**Calculated surface energy and mean nearest-neighbour distance for films with (100) faces**

This table lists the surface energy and mean nearest-neighbour distance of 11 films with (100) faces. We calculate all values with PET-MAD-S 1.6 in UPET 0.3.1.

```
crystal	crystal structure	film	surface energy (J/m²)	mean nearest-neighbour distance (Å)
TiTa(100)	Cmmm	6.5 Å	2.30	2.74
TiW2(100)	C2/m	15.7 Å	3.31	2.67
Zr5C2N3(100)	C2/m	14.6 Å	2.04	2.23
CdAg2SiS4(100)	I-42m	13.8 Å	0.72	2.26
HfO2(100)	Pca2_1	13.2 Å	1.56	2.01
Nb2C(100)	Pnma	21.7 Å	3.19	2.16
ZrCuSi2(100)	P4/nmm	5.5 Å	2.07	2.47
ZrO2(100)	P4_2/nmc	3.6 Å	1.06	2.00
GaIn4As3P2(100)	Imm2	4.2 Å	0.53	2.49
Ag2GeS3(100)	Cmc2_1	17.5 Å	0.17	2.30
AlGa4P5(100)	I-4m2	5.8 Å	0.95	2.33
```

At 2.74 Å, the mean nearest-neighbour distance of TiTa(100) is the largest in the table. ZrO2(100) sits at the other end with 2.00 Å. Across these crystals, the surface energy and the mean nearest-neighbour distance do not relate in any obvious pattern.